Films with (100) faces that contain tellurium: ionisation energy and band gap

The table below lists the ionisation energy and band gap of 10 films with (100) faces that contain tellurium, which we calculate with r2SCAN in VASP. We take the structures from an earlier relaxation with PBEsol.

```
crystal           crystal structure                    film  ionisation energy (eV)  band gap (eV)
LaSbTe(100)                       –  9 Å, Te at the surface                     4.5           0.32
Cu2GeTe3(100)                  Imm2                   4.3 Å                     4.7           0.57
Sc2GeTe4(100)                 I-4m2                  14.6 Å                     4.8           0.65
SnPb2TeSe2(100)                Imm2                   8.7 Å                     4.6           0.78
Pb4TeSe3(100)                  C2/m                  21.4 Å                     5.3           0.82
Pb3Te2S(100)                 I4/mmm                   8.9 Å                     4.8           0.92
GaInTe5(100)                    I-4                  11.9 Å                     5.6           1.20
MgZnHg3Te5(100)                Imm2                   9.1 Å                     5.3           1.32
LiBiTeSe(100)                Pmn2_1                   4.4 Å                     5.1           1.48
MgCd4Te3Se2(100)              I-4m2                   9.0 Å                     5.6           1.87
```

MgCd4Te3Se2(100) shows the largest band gap in the table, at 1.87 eV, while LaSbTe(100) has the smallest, at 0.32 eV. As a rule, where the ionisation energy is higher, the band gap is larger too. Compare GaInTe5(100) with LiBiTeSe(100): GaInTe5(100) has the higher ionisation energy, 5.6 eV against 5.1 eV, while its band gap of 1.20 eV is smaller than the 1.48 eV of LiBiTeSe(100).